# Crystals that contain tungsten, calculated maximum zone-centre phonon frequency without LO shift, bulk modulus and Young's modulus

Calculated maximum zone-centre phonon frequency without LO shift, bulk modulus and Young's modulus of 12 crystals that contain tungsten (EAM, LAMMPS).

```
crystal            max. phonon at Γ, no LO shift (cm⁻¹)  bulk modulus (GPa)  Young's modulus (GPa)
W3Mo5 (C2)                                        277.8                 285                    354
TaW2Mo3 (Cmm2)                                    271.3                 267                    318
AlAgPt2W12 (P2/m)                                 288.1                 293                    339
TaW (Cmmm)                                        198.5                 248                    275
TaW2Mo2 (I4/mmm)                                  216.1                 269                    316
TiCu4W (F-43m)                                    386.4                 154                    174
Ta2WMo2 (Cm)                                      246.0                 247                    273
TaW6 (R-3)                                        210.2                 292                    368
Ta2WMo3 (Amm2)                                    244.6                 251                    278
TaW2Mo (P4mm)                                     219.4                 261                    313
Ta2Co9W (R3m)                                     294.7                 212                    134
W6Mo (Fmmm)                                       254.3                 305                    395
```

At 395 GPa, the Young's modulus of W6Mo is the highest Young's modulus in the table. At 134 GPa, that of Ta2Co9W is the lowest Young's modulus. Crystals with a higher Young's modulus mostly have a higher bulk modulus. Compared with AlAgPt2W12, W3Mo5 has the higher Young's modulus (354 GPa against 339 GPa), yet its bulk modulus of 285 GPa is lower than the 293 GPa of AlAgPt2W12.